The table lists 12 crystals that contain manganese. For each, the net spin moment per atom and degree of spin polarisation near the Fermi level come from vdW-DF-cx calculations run in SIESTA.

| crystal | structure | net moment per atom (μB) | degree of spin polarisation (%) |
|---|---|---|---|
| V2MnFe | P4/mmm | 0.118 | 42.0 |
| RbMnCuN2 | P-4m2 | 0.585 | 59.0 |
| Mn4Te3Se | P4mm | 0.758 | 58.3 |
| TiMnCo2 | Heusler | 1.215 | 48.1 |
| MnZnO2 | P-6m2 | 1.236 | 80.5 |
| MnNiSb | half-Heusler | 1.333 | 97.8 |
| MnAu2 | I4/mmm | 1.339 | 2.6 |
| MnPtSb | half-Heusler | 1.342 | 71.2 |
| MnAuSb | half-Heusler | 1.542 | 39.3 |
| MnCo | CsCl type | 1.991 | 81.6 |
| MnNi | CsCl type | 2.166 | 64.1 |
| Mn2NiPt | Pmmm | 2.171 | 38.3 |

Mn2NiPt has the largest net spin moment per atom in the table (2.171 μB). The smallest net spin moment per atom belongs to V2MnFe (0.118 μB). Across these crystals, the net spin moment per atom says little about the degree of spin polarisation near the Fermi level. Close in net spin moment per atom (1.339 μB for MnAu2, 1.342 μB for MnPtSb), the two differ clearly in degree of spin polarisation near the Fermi level: 2.6 % and 71.2 %.